# Results for crystals of space group Pmm2: minimum direct gap and effective hole mass

For 16 crystals of space group Pmm2, the minimum direct gap and effective hole mass were computed with GPAW using GLLB-SC. The values are collected in the table below. Relaxation of the crystal structures had been carried out with PBEsol before the present calculations. Strictly speaking, the mean atomic mass is not an outcome of the calculations but a consequence of the composition given by the formula.

\begin{tabular}{lrrr}
\hline
crystal & minimum direct gap (eV) & hole mass (mₑ) & mean atomic mass (u) \\
\hline
MgZnSeS & 3.75 & 0.51 & 50.18 \\
BeCd2PbSe4 & 2.03 & 0.49 & 94.61 \\
ZnCdSeS & 2.05 & 0.34 & 72.21 \\
Mg2Cd4Te5Se & 2.14 & 0.32 & 101.27 \\
Zn4TeSe2S & 2.04 & 0.30 & 72.39 \\
B3AsP2 & 1.76 & 0.27 & 28.22 \\
BeCd2HgSe4 & 1.25 & 0.27 & 93.79 \\
Be2Cd4Te5Se & 1.86 & 0.27 & 98.72 \\
AlGaAsP & 2.35 & 0.26 & 50.65 \\
AlInAsP & 2.11 & 0.25 & 61.92 \\
BeCd2HgTe4 & 1.29 & 0.22 & 118.10 \\
Zn2Cd4Te5Se & 1.41 & 0.21 & 108.11 \\
Ga2In2AsP3 & 1.29 & 0.18 & 67.12 \\
Ga3InAs2P2 & 1.30 & 0.17 & 66.97 \\
Ga3As2P & 1.58 & 0.16 & 65.00 \\
Ga8SbAs6P & 0.85 & 0.11 & 72.50 \\
\hline
\end{tabular}

At the upper end of the effective hole mass values stands MgZnSeS with 0.51 mₑ. The lower end is held by Ga8SbAs6P, with 0.11 mₑ. The table shows a general tendency for the effective hole mass to rise with the minimum direct gap, even if individual crystals depart from it. Counter to this trend, the minimum direct gap of AlGaAsP (2.35 eV) is larger than that of BeCd2PbSe4 (2.03 eV), and yet the effective hole mass of AlGaAsP (0.26 mₑ) is smaller than that of BeCd2PbSe4 (0.49 mₑ). Averaged over the 3 crystals that contain sulfur, the effective hole mass is 0.38 mₑ, whereas the others average 0.24 mₑ. A close match in minimum direct gap does not guarantee a similar effective hole mass. For BeCd2PbSe4 and Zn4TeSe2S, the minimum direct gap is 2.03 eV and 2.04 eV, whereas the effective hole mass is 0.49 mₑ and 0.30 mₑ. Not all of these crystals need exist outside of calculation. Results of this kind leave open whether they can be made.